Table of electronic permittivity and effective electron mass for crystals of space group C2/m

For 7 crystals of space group C2/m, the electronic permittivity and effective electron mass were calculated with PBEsol in VASP and are given in the table. Mean atomic mass comes from the formula alone, not from the calculations.

```json
[
  {"crystal": "AlGaO3", "mean atomic mass (u)": 28.94, "electronic relative permittivity": 3.593, "electron mass (mₑ)": 0.319},
  {"crystal": "Li2HF", "mean atomic mass (u)": 8.47, "electronic relative permittivity": 2.790, "electron mass (mₑ)": 0.700},
  {"crystal": "In2Si2O7", "mean atomic mass (u)": 36.16, "electronic relative permittivity": 3.469, "electron mass (mₑ)": 0.353},
  {"crystal": "Na3GaO3", "mean atomic mass (u)": 26.67, "electronic relative permittivity": 2.986, "electron mass (mₑ)": 0.360},
  {"crystal": "AlGa2Cu3O6", "mean atomic mass (u)": 37.76, "electronic relative permittivity": 5.829, "electron mass (mₑ)": 0.528},
  {"crystal": "ScGaCu2O4", "mean atomic mass (u)": 38.22, "electronic relative permittivity": 6.100, "electron mass (mₑ)": 0.480},
  {"crystal": "Zn2AlGa2InO8", "mean atomic mass (u)": 38.57, "electronic relative permittivity": 4.155, "electron mass (mₑ)": 0.241}
]
```

- Electronic permittivity and mean atomic mass tend to rise together in this table.
- Compare AlGaO3 with In2Si2O7: electronic permittivity 3.593 against 3.469, mean atomic mass 28.94 u against 36.16 u. The electronic permittivity of AlGaO3 is higher, yet its mean atomic mass is lower.
- The highest electronic permittivity in the table belongs to ScGaCu2O4 (6.100), the lowest to Li2HF (2.790).